Mean nearest-neighbour distance and effective hole mass of crystals that contain nitrogen

The table covers 16 crystals that contain nitrogen. Their mean nearest-neighbour distance and effective hole mass were not measured but calculated, using PBEsol as implemented in VASP 6.6.1. Unlike the other columns, the mean atomic mass came directly from the formula of each crystal.

```
crystal              mean atomic mass (u)  mean nearest-neighbour distance (Å)  hole mass (mₑ)
Sc2Ga3BiN6 (P3m1)                    49.3                                2.199            0.52
Rb2Ti2Ag2PN3 (Fmm2)                  55.5                                2.261            0.96
YSc4In3N8 (Pm)                       45.3                                2.258            0.59
Sc5Al2InN8 (I-4m2)                   31.6                                1.995            2.25
CaScTlN2 (R3m)                       63.5                                2.259            1.94
AlGaInN3 (P2_1)                      42.3                                1.944            0.46
ZrHfSN2 (Cm)                         66.0                                2.211            0.47
Zr5HfN6O3 (Cm)                       51.1                                2.121            1.10
SiGe2Sn3N8 (C2)                      45.8                                1.846            1.42
GaAlN2 (C2)                          31.2                                1.895            0.47
Sc3Al2GaN6 (Cm)                      28.5                                1.949            0.57
Al2In3N5 (I-4m2)                     46.8                                2.034            0.22
BeCuN (P2_1/c)                       28.9                                1.733            1.33
ScInN2 (Pmmn)                        46.9                                2.240            0.57
YSc2In2N5 (R-3m)                     47.8                                2.299            0.41
AlGa4In2N7 (Imm2)                    45.3                                1.985            0.37
```

Where the mean atomic mass was higher, the mean nearest-neighbour distance was mostly larger too. An example that did not follow was ZrHfSN2 against YSc2In2N5. The mean atomic mass was 66.0 u for ZrHfSN2 and 47.8 u for YSc2In2N5, yet the mean nearest-neighbour distance of ZrHfSN2 (2.211 Å) was smaller than that of YSc2In2N5 (2.299 Å). At the two ends of the range of mean nearest-neighbour distance stood YSc2In2N5 with 2.299 Å and BeCuN with 1.733 Å.